Calculated defect formation energy, maximum gap near the Fermi level and maximum shift of a host atom of point defects in crystals that contain aluminium

The following defect formation energy, maximum gap near the Fermi level and maximum shift of a host atom of 8 point defects in crystals that contain aluminium come from calculations I ran in VASP with PBE.

| crystal | crystal structure | defect | defect formation energy (eV) | max. gap near the Fermi level (eV) | max. shift of a host atom (Å) |
|---|---|---|---|---|---|
| Al4SiO8 | C2/m | O interstitial, cell of 27 atoms | 2.247 | 3.94 | 0.79 |
| Al2AsP | R3m | As-on-P antisite, cell of 28 atoms | 0.261 | 1.42 | 0.07 |
| MgZnAl4O8 | F-43m | O vacancy (next to 3 Al and 1 Mg), cell of 27 atoms | 6.619 | 2.30 | 0.18 |
| AlInO3 | Cm | In-on-Al antisite (6-fold site), cell of 30 atoms | 3.492 | 1.66 | 0.31 |
| ScAlMgO4 | R3m | Mg interstitial, +0.5% biaxial strain in the (0001) plane, cell of 29 atoms | 4.501 | 3.67 | 0.44 |
| Al4GaP5 | R3m | Cu interstitial, cell of 31 atoms | 1.867 | 1.40 | 0.07 |
| Al2GaP3 | Cm | Ga-on-Al antisite (site 3 of 4), cell of 24 atoms | 0.435 | 1.60 | 0.01 |
| ScAlSb2 | R3m | Sc-on-Al antisite, cell of 28 atoms | -0.597 | 0.97 | 0.18 |

The maximum shift of a host atom ranges from 0.01 Å for the Ga-on-Al antisite in Al2GaP3 to 0.79 Å for the O interstitial in Al4SiO8. Where the maximum shift of a host atom is larger, the maximum gap near the Fermi level tends to be larger too. The tendency does not hold for the Sc-on-Al antisite in ScAlSb2 and the Ga-on-Al antisite in Al2GaP3. Although the Sc-on-Al antisite in ScAlSb2 has the larger maximum shift of a host atom, 0.18 Å compared with 0.01 Å, its maximum gap near the Fermi level of 0.97 eV is smaller than the 1.60 eV of the Ga-on-Al antisite in Al2GaP3.